Crystals that contain carbon: calculated longitudinal speed of sound and Debye temperature

The table lists 11 crystals that contain carbon with their longitudinal speed of sound and Debye temperature, calculated with PET-OMAD-S in UPET.

```
crystal,longitudinal speed of sound (km/s),elastic Debye temperature (K)
Si2Ge2SnC (I-4m2),5.2,317.62
Zr3Hf3SiC2N3 (Cm),6.1,494.02
NbVCO (R3m),6.8,501.92
TiTa2W2C5 (C2/m),6.3,523.38
Hf4Ti2CN5 (P-3m1),6.2,531.77
Hf2NbC3 (I4/mmm),6.4,551.19
ScNbCS (R3m),7.2,578.46
TiNb2CN2 (Pm),7.9,647.56
Zr3VC4 (Cmmm),8.3,723.36
HfTi4CN4 (R3m),8.0,727.04
Ti3CN2 (C2/m),9.8,910.79
```

Among these crystals, Si2Ge2SnC has the lowest Debye temperature, 317.62 K, while that of Ti3CN2 is highest, 910.79 K. A higher longitudinal speed of sound tends to go with a higher Debye temperature in this table. For NbVCO and Hf4Ti2CN5, the longitudinal speed of sound is 6.8 km/s and 6.2 km/s, and the Debye temperature is 501.92 K and 531.77 K. Here the crystal with the higher longitudinal speed of sound has the lower Debye temperature, against the tendency.